Calculations with PBEsol in the unnamed plane-wave code gave elastic constant C44 and elastic constant C11 for 19 crystals that contain arsenic. The results are listed below.

```
crystal        structure  C44 (GPa)  C11 (GPa)
Li4AsH            I4_1/a      20.25       37.9
In4Sb3As           P-43m      27.59       64.3
In5Sb4As             R3m      18.87       76.6
Al4Sb3As           P-43m      39.63       86.1
Al2Ga2Sb3As          R3m      28.13      104.9
AlGa3Cd4As4S4        R3m      24.62      108.6
Al3InBAs5            R3m      33.20      118.6
Al6SbAs4P           P3m1      29.41      123.9
AlGaAsP3            P3m1      43.63      124.5
Al7Sb2As2P3          R3m      32.03      126.9
Al2Ga4As3P3         P3m1      36.14      142.8
Al5GaAs3P3          P3m1      38.03      144.5
Al4GaAsP4            R3m      39.95      152.8
Al5InAsN5           P3m1      47.17      222.6
PtSbAs             P2_13      60.91      275.1
Ga6AsN5             P31m      73.41      277.4
Ni5GeAs           P4/mmm      97.70      277.4
TiAs           rock salt      41.12      309.0
Fe3As              Pm-3n      58.79      363.8
```

- Where the elastic constant C11 is higher, the elastic constant C44 is mostly higher too.
- Compare Al6SbAs4P and Al4Sb3As. For Al6SbAs4P, the elastic constant C11 is 123.9 GPa, for Al4Sb3As it is 86.1 GPa. So the elastic constant C11 of Al6SbAs4P is higher. But the elastic constant C44 of Al6SbAs4P, 29.41 GPa, is lower than that of Al4Sb3As, 39.63 GPa.
- PtSbAs and Ni5GeAs almost match in elastic constant C11 (275.1 GPa, 277.4 GPa). In elastic constant C44 they differ clearly (60.91 GPa, 97.70 GPa).

Some of these crystals exist only on paper. Calculations of this kind cannot tell which ones can be made.